The table lists the volume per atom, density of states near the Fermi level and formation energy of 10 crystals of space group P4/mmm that contain cobalt, which we calculate with LDA in GPAW 26.7.0.

| crystal | volume per atom (Å³) | DOS within 0.2 eV of the Fermi level (states/eV per atom) | formation energy (eV/atom) |
|---|---|---|---|
| Al4CoIr | 15.416 | 0.38 | -0.569 |
| Al2CoCu | 11.711 | 0.46 | -0.461 |
| CoNiP2 | 10.827 | 0.63 | -0.168 |
| CoNiC2 | 7.460 | 0.75 | 1.258 |
| CoPtSi4 | 13.883 | 0.20 | -0.559 |
| Al4CoRh | 15.254 | 0.43 | -0.583 |
| TiTaCo6 | 10.982 | 1.10 | -0.346 |
| Ti2TaCo3 | 12.548 | 0.91 | -0.384 |
| Al4CoPt | 15.641 | 0.47 | -0.550 |
| CoPdSi4 | 13.765 | 0.21 | -0.470 |

- We see volume per atom and formation energy move in opposite directions in most rows: a crystal with a larger volume per atom usually has a lower formation energy.
- Al4CoPt and Al4CoRh go against this tendency: Al4CoPt has the larger volume per atom (15.641 Å³ against 15.254 Å³), yet its formation energy is higher, -0.550 eV/atom against -0.583 eV/atom.
- The 4 crystals that contain aluminium have a mean volume per atom of 14.505 Å³, the others one of 11.578 Å³.
- Al4CoPt has the largest volume per atom in the table, 15.641 Å³, and CoNiC2 has the smallest volume per atom, 7.460 Å³.